### Elastic constant C12 and isotopically pure lattice thermal conductivity at 300 K of crystals of space group I-4m2: calculated values

For 6 crystals of space group I-4m2, I calculated the elastic constant C12 and isotopically pure lattice thermal conductivity at 300 K with PET-OMat-S in UPET. The results are in the table below.

| crystal | C12 (GPa) | lattice thermal conductivity at 300 K, single isotopes (W/(m K)) |
|---|---|---|
| Zn2HgTe3 | 17 | 1.95 |
| GaIn2As3 | 22 | 13.38 |
| GaIn2P3 | 24 | 39.70 |
| GaIn2Bi3 | 16 | 4.16 |
| GaIn2Sb3 | 16 | 8.06 |
| Al2InP2N | 53 | 13.44 |

The isotopically pure lattice thermal conductivity at 300 K ranges from 1.95 W/(m K) for Zn2HgTe3 to 39.70 W/(m K) for GaIn2P3. Crystals with a higher isotopically pure lattice thermal conductivity at 300 K tend, on the whole, to have a higher elastic constant C12 as well. For GaIn2Sb3 and Zn2HgTe3 the tendency is reversed. The isotopically pure lattice thermal conductivity at 300 K is 8.06 W/(m K) for GaIn2Sb3 and 1.95 W/(m K) for Zn2HgTe3, while the elastic constant C12 is 16 GPa and 17 GPa, so that the elastic constant C12 of GaIn2Sb3 is lower despite its higher isotopically pure lattice thermal conductivity at 300 K.